The table contains 6 crystals of space group P3m1 that contain sulfur together with their minimum direct gap, lattice parameter a, Young's modulus and bulk modulus, which were calculated with PBE in Quantum ESPRESSO.

| crystal | minimum direct gap (eV) | a (Å) | Young's modulus (GPa) | bulk modulus (GPa) |
|---|---|---|---|---|
| Be3HgS4 | 1.0 | 3.5831 | 110.01 | 77 |
| ZnBeCdS3 | 1.7 | 3.8081 | 74.00 | 67 |
| BeCdSeS | 1.0 | 3.8547 | 60.65 | 57 |
| MgZn2HgS4 | 1.0 | 3.9775 | 59.84 | 59 |
| CaZnCdS3 | 1.5 | 4.1432 | 22.15 | 49 |
| Mg3Se2S | 2.6 | 4.1654 | 46.05 | 48 |

Crystals with a higher bulk modulus tended to have a smaller lattice parameter a. The trend was broken by MgZn2HgS4 and BeCdSeS: although the bulk modulus of MgZn2HgS4 (59 GPa) was higher than that of BeCdSeS (57 GPa), its lattice parameter a (3.9775 Å) was larger than that of BeCdSeS (3.8547 Å). Be3HgS4 had the highest bulk modulus of all the crystals, 77 GPa, whereas the bulk modulus of Mg3Se2S was the lowest, 48 GPa. The calculations did not establish whether all of the crystals can be synthesised, and some of them are known only on paper.